**Maximum zone-centre phonon frequency without LO shift, Debye temperature, Poisson's ratio and bulk modulus for crystals of three elements**

For 11 crystals of three elements, the maximum zone-centre phonon frequency without LO shift, Debye temperature, Poisson's ratio and bulk modulus were calculated in UPET 0.3.1 with PET-OMat-S. The results are tabulated here.

| crystal | structure | max. phonon at Γ, no LO shift (cm⁻¹) | elastic Debye temperature (K) | Poisson's ratio | bulk modulus (GPa) |
|---|---|---|---|---|---|
| CdHg5S6 | C2 | 339.1 | 128 | 0.23 | 14 |
| GdAlCu | P6_3/mmc | 275.3 | 264 | 0.30 | 68 |
| LaIn2Ni | Cmmm | 228.9 | 219 | 0.33 | 69 |
| NiPdGe4 | R-3m | 201.1 | 241 | 0.38 | 94 |
| Al6CoCu2 | P-3m1 | 315.6 | 416 | 0.32 | 98 |
| VGaC2 | P6_3mc | 837.8 | 463 | 0.35 | 154 |
| Nb2GeS | Imm2 | 340.5 | 429 | 0.29 | 162 |
| Ta2Al3Ru3 | Pmmm | 387.0 | 317 | 0.37 | 190 |
| Sc3Al2N5 | Immm | 692.9 | 913 | 0.20 | 210 |
| AlRu2Mo3 | P4/mmm | 338.0 | 416 | 0.32 | 227 |
| Ir3Ru3W2 | P-6m2 | 240.8 | 429 | 0.26 | 313 |

Where the bulk modulus is higher, the Debye temperature is usually higher too. AlRu2Mo3 has a higher bulk modulus than VGaC2 (227 GPa against 154 GPa). Its Debye temperature is nevertheless lower: 416 K against 463 K. Likewise, Ir3Ru3W2 has a higher bulk modulus than Sc3Al2N5 (313 GPa, 210 GPa), and still its Debye temperature of 429 K is lower than the 913 K found for Sc3Al2N5. Of the listed crystals, 3 contain ruthenium. Their mean bulk modulus is 243 GPa, against 109 GPa for the remainder. The highest bulk modulus belongs to Ir3Ru3W2, at 313 GPa. The lowest bulk modulus belongs to CdHg5S6, at 14 GPa.